### Calculated band gaps of crystals that contain lithium

The following table reports calculated band gaps for 10 crystals that contain lithium. The calculations were made with mTASK, and VASP was used throughout. The crystal structures had previously been relaxed with r2SCAN, and these calculations were made on the relaxed structures. Unlike the other columns, the mean atomic mass requires no calculation, being fixed by the formula.

```
crystal            band gap (eV)  mean atomic mass (u)
LiTa2AgSe6 (R3)            1.051                 95.05
LiTiAlPd (F-43m)           1.211                 47.05
LiTa2AgS6 (R3)             1.246                 66.91
LiHfAlPd (F-43m)           1.357                 79.71
LiZrAlPd (F-43m)           1.361                 57.89
LiTaO2 (P6_3/mmc)          2.370                 54.97
Li2TaBiO6 (R3)             2.469                 49.98
LiTa2AgO6 (R3)             3.155                 57.27
Li2PtH6 (Fm-3m)            5.238                 23.89
Li2PbF6 (P321)             5.282                 37.23
```

At the upper end of the range in band gap stands Li2PbF6, with 5.282 eV. At the lower end stands LiTa2AgSe6, with 1.051 eV. Taken as a whole, the table shows a smaller band gap for crystals whose mean atomic mass is higher. The tendency does not hold for LiZrAlPd and LiTiAlPd. With a mean atomic mass of 57.89 u, LiZrAlPd lies above LiTiAlPd at 47.05 u, yet the band gap of LiZrAlPd is larger, with 1.361 eV against 1.211 eV. The band gap follows no uniform trend in the series LiTiAlPd 1.211 eV, LiZrAlPd 1.361 eV, LiHfAlPd 1.357 eV, in which a single element is replaced by the next one down its group. Some of these crystals exist only on paper, and calculations of this type do not indicate whether all of them can be produced.